This table collects calculated values of density and mean nearest-neighbour distance for 10 crystals of space group R-3m. The calculations used PET-MAD-S 1.6+D3(BJ) as implemented in UPET 0.3.1. The mean atomic mass in the table comes from the chemical formula, not from the calculations.

| crystal | density (g/cm³) | mean nearest-neighbour distance (Å) | mean atomic mass (u) |
|---|---|---|---|
| Sr2SO | 4.29 | 2.727 | 55.82 |
| Li2NbCo3O8 | 5.16 | 1.905 | 29.40 |
| AgGaS2 | 5.00 | 2.372 | 60.43 |
| AgBiO2 | 7.97 | 2.141 | 87.21 |
| CdBr2 | 5.24 | 2.779 | 90.74 |
| BS | 2.64 | 1.823 | 21.44 |
| ZnCl2 | 3.58 | 2.457 | 45.43 |
| Y2ScInN4 | 6.23 | 2.339 | 49.20 |
| Mg6ZnO7 | 4.16 | 2.092 | 23.09 |
| LiAsBr4 | 4.64 | 2.721 | 66.91 |

The mean nearest-neighbour distance is largest for CdBr2 (2.779 Å). It is smallest for BS (1.823 Å). Where the mean nearest-neighbour distance is larger, the mean atomic mass is usually higher too. Sr2SO and AgBiO2 form an exception. The mean nearest-neighbour distance of Sr2SO (2.727 Å) is larger than that of AgBiO2 (2.141 Å). Even so, the mean atomic mass of Sr2SO (55.82 u) is lower than that of AgBiO2 (87.21 u).